# Minimum direct gap and mean nearest-neighbour distance of crystals that contain tellurium

The table lists minimum direct gap and mean nearest-neighbour distance for 8 crystals that contain tellurium. All values were calculated with r2SCAN in VASP.

<table>
<tr><th>crystal</th><th>structure</th><th>minimum direct gap (eV)</th><th>mean nearest-neighbour distance (Å)</th></tr>
<tr><td>Cd2HgTe3</td><td>I-4m2</td><td>0.533</td><td>2.8409</td></tr>
<tr><td>MgCd2Te2Se</td><td>Cm</td><td>1.543</td><td>2.6788</td></tr>
<tr><td>Mg5Te3Se2</td><td>Cm</td><td>2.831</td><td>2.6635</td></tr>
<tr><td>AlInCu2Te4</td><td>I-4</td><td>0.959</td><td>2.6187</td></tr>
<tr><td>Zn2Cd2TeSe3</td><td>Cm</td><td>0.829</td><td>2.5501</td></tr>
<tr><td>Mg2Zn2Te3S</td><td>Pmm2</td><td>1.694</td><td>2.5488</td></tr>
<tr><td>Na2TeO3</td><td>Pma2</td><td>3.703</td><td>2.0141</td></tr>
<tr><td>Sr2WTeO8</td><td>I-4</td><td>3.747</td><td>1.9406</td></tr>
</table>

- There is a tendency here. Crystals with a larger minimum direct gap usually have a smaller mean nearest-neighbour distance.
- MgCd2Te2Se goes against this: its minimum direct gap is larger than that of Zn2Cd2TeSe3 (1.543 eV against 0.829 eV), yet its mean nearest-neighbour distance is larger (2.6788 Å against 2.5501 Å).
- Minimum direct gap ranges from 0.533 eV for Cd2HgTe3 to 3.747 eV for Sr2WTeO8.
- Mean minimum direct gap: 0.968 eV for the 3 crystals that contain cadmium, 2.587 eV for the rest.

Makeability is not shown here. Some entries are crystals that exist only on paper.